This page collects calculated volume per atom, longitudinal speed of sound and maximum zone-centre phonon frequency without LO shift for 6 crystals of four elements. The calculations used SevenNet-l3i5+D3(BJ) as implemented in SevenNet.

| crystal | structure | volume per atom (Å³) | longitudinal speed of sound (km/s) | max. phonon at Γ, no LO shift (cm⁻¹) |
|---|---|---|---|---|
| TaBi2AsO8 | P2/c | 15.09 | 4.8 | 865.2 |
| Li2MgSb2O7 | I4/mmm | 11.47 | 6.5 | 835.7 |
| MgZnSi2O6 | Pmc2_1 | 8.32 | 9.4 | 795.8 |
| ScAlIn2O6 | R3 | 11.38 | 6.9 | 652.1 |
| YSc2In2N5 | C2/m | 12.52 | 7.0 | 552.6 |
| ZnInTlO4 | R3m | 13.95 | 4.8 | 550.3 |

The longitudinal speed of sound mostly runs against the volume per atom. A crystal whose volume per atom is larger usually has a lower longitudinal speed of sound. An exception appears with YSc2In2N5, whose volume per atom of 12.52 Å³ exceeds that of Li2MgSb2O7 (11.47 Å³). Its longitudinal speed of sound, 7.0 km/s, is nevertheless higher than that of Li2MgSb2O7, 6.5 km/s.